Here are the Debye temperature, elastic constant C33 and elastic constant C12 of 17 crystals of three elements, as obtained from PBEsol calculations with the unnamed plane-wave code.

| crystal | elastic Debye temperature (K) | C33 (GPa) | C12 (GPa) |
|---|---|---|---|
| VMo3N4 (P-6m2) | 777 | 820.9 | 186 |
| YScN2 (P4/mmm) | 729 | 380.3 | 94 |
| Zr2VN3 (I4/mmm) | 674 | 504.2 | 202 |
| ZrNbN2 (P4/mmm) | 667 | 649.8 | 277 |
| CaCuO2 (P4/mmm) | 561 | 191.5 | 161 |
| AlMoN2 (P3m1) | 558 | 520.4 | 149 |
| Sr2AlO4 (I4/mmm) | 497 | 217.4 | 61 |
| Co4SiGe3 (R3) | 488 | 341.0 | 136 |
| Al2PtRu (P4/mmm) | 451 | 311.7 | 132 |
| HfCuN2 (P3m1) | 409 | 354.9 | 160 |
| BaMgAl3 (I-4m2) | 373 | 88.0 | 27 |
| ZrPtGe2 (P4/nmm) | 352 | 208.5 | 128 |
| Ti2InGe (P6_3/mmc) | 342 | 150.4 | 66 |
| Ti2CuW (P4/mmm) | 339 | 225.8 | 154 |
| AlCuAg (P3m1) | 312 | 221.1 | 99 |
| BaMgGa3 (I-4m2) | 288 | 77.9 | 34 |
| Rb3Cr2Cl9 (P6_3/mmc) | 163 | 25.1 | 9 |

There is a tendency for the elastic constant C12 to be higher where the elastic constant C33 is higher. The trend breaks for YScN2 and CaCuO2. Although YScN2 has the higher elastic constant C33 of the two (380.3 GPa and 191.5 GPa), its elastic constant C12 is lower, at 94 GPa against 161 GPa.